## Minimum direct gap, electron affinity and ionisation energy for films with (100) faces

I ran PBEsol calculations in CP2K 2026.2 for 11 films with (100) faces, and the table gives the resulting minimum direct gap, electron affinity and ionisation energy. The crystal structures had been relaxed with PBE before these calculations.

```
crystal,crystal structure,film,minimum direct gap (eV),electron affinity (eV),ionisation energy (eV)
BaSrZrHfO6(100),I-4,5.9 Å,3.7,1.399,5.0
Mg2HF3(100),–,"9 Å, H at the surface",5.0,2.287,6.5
SrBr2(100),Pnma,5.8 Å,4.4,2.791,7.2
MgF2(100),–,"9 Å, F at the surface",6.4,3.189,9.5
NaTaO3(100),Cmcm,14.4 Å,3.7,3.529,7.3
GaAlN2(100),Pca2_1,8.2 Å,2.1,3.744,5.8
HfTiO4(100),C2/m,10.3 Å,2.6,3.830,6.1
Na3PSe4(100),P-42_1c,11.1 Å,1.4,4.001,5.4
Sc2GeTe4(100),I-4m2,8.9 Å,0.7,4.347,4.9
TeSe(100),C2,16.5 Å,0.7,4.811,5.3
TaVO5(100),Pmn2_1,7.5 Å,2.0,5.069,7.0
```

There is a general tendency for the electron affinity to be smaller in crystals whose minimum direct gap is larger, with some departures. An exception is MgF2(100): its minimum direct gap (6.4 eV) is larger than that of BaSrZrHfO6(100) (3.7 eV), yet its electron affinity (3.189 eV) is larger than that of BaSrZrHfO6(100) (1.399 eV).